**Calculated values of density and lattice parameter a for crystals with the bcc structure**

The following table collects the calculated density and lattice parameter a of 16 crystals with the bcc structure. The calculations were carried out in VASP at the PBEsol level.

| crystal | density (g/cm³) | a (Å) |
|---|---|---|
| Ca | 1.65 | 4.32 |
| Pr | 5.27 | 4.46 |
| Si | 3.27 | 3.06 |
| Pb | 11.66 | 3.89 |
| W | 19.42 | 3.16 |
| F | 3.44 | 2.64 |
| Lu | 10.37 | 3.83 |
| Tl | 11.88 | 3.86 |
| Ir | 21.92 | 3.08 |
| Re | 21.06 | 3.08 |
| As | 6.84 | 3.32 |
| Ce | 9.51 | 3.66 |
| I | 6.46 | 4.03 |
| Be | 1.93 | 2.50 |
| Tc | 11.39 | 3.05 |
| Pd | 12.07 | 3.08 |

Of all crystals listed, Pr has the largest lattice parameter a (4.46 Å) and Be the smallest (2.50 Å). For the crystals in the table, the density does not follow the lattice parameter a in any evident way. Although the lattice parameter a of Si (3.06 Å) is close to that of Pd (3.08 Å), their density differs markedly: 3.27 g/cm³ against 12.07 g/cm³.